The following values of effective electron mass, band gap and volume per atom were obtained from PBEsol calculations in VASP for 10 crystals that contain zinc.

```
crystal       structure  electron mass (mₑ)  band gap (eV)  volume per atom (Å³)
Cs2ZnSnI6          P4/m                0.36            0.5                40.787
ZnPb3Se4           P3m1                0.44            0.7                32.516
Zn2CdHgTe4          I-4                0.04            0.5                30.955
KZnSb             P-6m2                0.05            0.5                30.857
CaZn2AsP           P3m1                0.31            0.6                19.462
MgZn5O6            P31m                0.19            1.1                11.857
MgZn5O6              C2                0.18            1.0                11.842
Mg2ZnCdW4O16         C2                2.10            3.1                11.366
Mg2Zn2SiSnO8       Imm2                0.28            1.8                10.551
VZn2BO6              R3                1.57            2.3                 9.558
```

Among the crystals listed, 5 contain oxygen. Their mean band gap is 1.9 eV, compared with 0.6 eV for the rest. In most cases, the crystals with a larger band gap are those with a smaller volume per atom. An exception is found in ZnPb3Se4 and KZnSb: although the band gap of ZnPb3Se4 is larger (0.7 eV against 0.5 eV), its volume per atom is larger than that of KZnSb (32.516 Å³ against 30.857 Å³).

Calculations of this kind do not show whether all of these crystals can be made, and some of them exist only on paper.